The table lists the orbital moment of the most magnetic element and lattice parameter a of 7 crystals of space group P6_3/mmc, calculated with LDA in the unnamed code.

| crystal | orbital moment of the most magnetic element (μB) | a (Å) |
|---|---|---|
| MnNiSi | 0.023 | 3.8632 |
| MnNiGe | 0.016 | 3.9574 |
| MnCoGe | 0.017 | 3.9749 |
| MnRuGe | 0.019 | 4.1965 |
| MnPtGe | 0.019 | 4.2315 |
| Mn3Ge | 0.012 | 5.0167 |
| Mn3Sn | 0.006 | 5.3172 |

A larger lattice parameter a mostly goes with a lower orbital moment of the most magnetic element. One departure from this is found for MnPtGe compared with MnNiGe. The lattice parameter a is larger for MnPtGe (4.2315 Å against 3.9574 Å), but the orbital moment of the most magnetic element is higher (0.019 μB against 0.016 μB). For MnNiSi, an orbital moment of the most magnetic element of 0.023 μB is obtained, the highest in the table. The lowest, 0.006 μB, is obtained for Mn3Sn.